## Crystals of space group Immm: density of states near the Fermi level and shear modulus

Using PBEsol in the unnamed plane-wave code, we calculated the density of states near the Fermi level and shear modulus of 17 crystals of space group Immm, and the results are listed below.

```
crystal,DOS within 0.2 eV of the Fermi level (states/eV per atom),shear modulus (GPa)
Ba3LaBi2,1.1,15.0
InCuAu2Sn2,0.4,18.8
Y2TaAs3O,0.2,40.5
Y2TaP3O,0.1,48.5
Li2FeO2,0.4,54.0
Li2MnO2,0.2,57.0
Cu4Pt,0.4,60.3
Cu2Ru,1.0,65.6
TaNbSi2,0.5,86.5
VCo2,1.4,94.8
AlRu3,0.9,128.2
VPt2,0.7,133.7
Nb2CoSi2,0.6,137.1
Zr2HfN3,0.3,162.7
Rh2Ru,0.9,198.4
Ti3CN2,0.4,207.5
Ti2VC3,0.3,210.1
```

At the top end of the density of states near the Fermi level range sits VCo2 with 1.4 states/eV per atom, and at the bottom end sits Y2TaP3O with 0.1 states/eV per atom. There is no obvious link between density of states near the Fermi level and shear modulus among these crystals. On average, the density of states near the Fermi level is 0.2 states/eV per atom for the 4 crystals that contain oxygen, and 0.7 states/eV per atom for the others.

Not every crystal here is necessarily makeable, and these calculations cannot settle that. Some exist only on paper.